Here are 11 point defects in crystals that contain oxygen with their gap between filled and empty levels, defect formation energy and maximum shift of a host atom. The values come from PBEsol calculations run in the unnamed code.

```
crystal     crystal structure                                               defect  gap between filled and empty levels (eV)  defect formation energy (eV)  max. shift of a host atom (Å)
AlGaO3                     Cm  O vacancy (next to 1 Al and 3 Ga), cell of 29 atoms                                       2.7                         4.945                            0.4
SnO2                     Pbca                    Sn interstitial, cell of 49 atoms                                       0.4                         4.308                            0.7
TaAlO4                   Pbcn                  Ta-on-Al antisite, cell of 48 atoms                                       0.1                         3.332                            0.2
In2Ag3BiO6               C2/m                    Bi interstitial, cell of 37 atoms                                       0.0                         2.165                            1.5
Ta2NbVO10                  Pm    Nb-on-Ta antisite (site 1 of 2), cell of 28 atoms                                       1.6                         0.506                            0.0
Al2O3                    C2/m           Al vacancy (6-fold site), cell of 29 atoms                                       0.0                         5.083                            0.4
PbO2                     Pbcn                     H interstitial, cell of 25 atoms                                       0.0                        −1.536                            0.2
MgTiO3                   C2/m            O vacancy (5-fold site), cell of 29 atoms                                       0.5                         6.030                            0.1
ZrTiO4                 Pmc2_1                  Ti-on-Zr antisite, cell of 24 atoms                                       2.7                         0.603                            0.4
AlGa3O6                    R3           Ga vacancy (site 2 of 3), cell of 39 atoms                                       0.0                         9.250                            0.3
Ba2CuO2F                 R-3m                         Ba vacancy, cell of 41 atoms                                       0.0                         6.001                            0.4
```

The largest maximum shift of a host atom here belongs to the Bi interstitial in In2Ag3BiO6, at 1.5 Å. The smallest maximum shift of a host atom belongs to the Nb-on-Ta antisite in Ta2NbVO10, at 0.0 Å. Comparing the gap between filled and empty levels with the maximum shift of a host atom across the table, there is no clear pattern.